Each row is one of 13 crystals that contain fluorine. The maximum atomic spin moment and volume per atom come from calculations with LDA. The program was GPAW.

| crystal | max. spin moment of an atom (μB) | volume per atom (Å³) |
|---|---|---|
| ZrTiCl2F2 (P-3m1) | 0.82 | 19.99 |
| ZrTiCl2F2 (P-6m2) | 0.70 | 19.93 |
| TiClF (P6_3/mmc) | 0.55 | 18.25 |
| Cs2TlFeF6 (Fm-3m) | 4.06 | 18.03 |
| Cs2TlNiF6 (Fm-3m) | 0.91 | 16.49 |
| Cs2NaFeF6 (Fm-3m) | 4.08 | 15.29 |
| CsMnF3 (cubic perovskite) | 4.43 | 15.11 |
| CsTiF3 (cubic perovskite) | 1.44 | 14.71 |
| RbMnF3 (cubic perovskite) | 4.30 | 14.18 |
| RbNiF3 (cubic perovskite) | 1.44 | 12.39 |
| TiClF3 (cubic perovskite) | 0.00 | 11.87 |
| CdCuF4 (P4/mmm) | 0.63 | 11.06 |
| VOF (R-3) | 1.81 | 10.13 |

The largest maximum atomic spin moment belongs to CsMnF3, with 4.43 μB. The smallest maximum atomic spin moment belongs to TiClF3, with 0.00 μB. There is no clear link between maximum atomic spin moment and volume per atom in this table. 4 crystals in the table contain chlorine. Their mean maximum atomic spin moment is 0.52 μB. The rest average 2.57 μB.